## Computed maximum shift of a host atom, density of states near the Fermi level and outward shift of the neighbours for point defects in crystals that contain mercury

Using the unnamed code, the maximum shift of a host atom, density of states near the Fermi level and outward shift of the neighbours of 7 point defects in crystals that contain mercury were calculated with PBE. The results are tabulated below.

| crystal | crystal structure | defect | max. shift of a host atom (Å) | DOS within 0.4 eV of the Fermi level (states/eV per atom) | mean outward shift of neighbours (Å) |
|---|---|---|---|---|---|
| MnHg | CsCl type | Hg vacancy, cell of 31 atoms | 0.088 | 0.6 | -0.1 |
| GaHg2PtPb2 | R-3m | Pt-on-Ga antisite, cell of 24 atoms | 0.134 | 0.4 | -0.1 |
| Hg2AsI | R3m | Hg-on-I antisite, cell of 28 atoms | 0.253 | 0.2 | 0.2 |
| Sr3Hg2 | P4/mbm | Sr vacancy (6-fold site), cell of 29 atoms | 0.293 | 0.8 | 0.1 |
| FeHgPt2 | P4/mmm | Hg vacancy, cell of 31 atoms | 0.317 | 0.7 | -0.1 |
| Ti2HgC2 | P4mm | C-on-Hg antisite, cell of 40 atoms | 0.390 | 0.4 | -0.4 |
| Ba2Hg3Pd7O14 | C2/m | O vacancy (site 5 of 5), cell of 25 atoms | 0.421 | 0.3 | -0.3 |

No consistent tendency links the maximum shift of a host atom to the density of states near the Fermi level among the listed crystals. Of the listed crystals, the Sr vacancy in Sr3Hg2 has the highest density of states near the Fermi level, at 0.8 states/eV per atom, and the Hg-on-I antisite in Hg2AsI the lowest, at 0.2 states/eV per atom.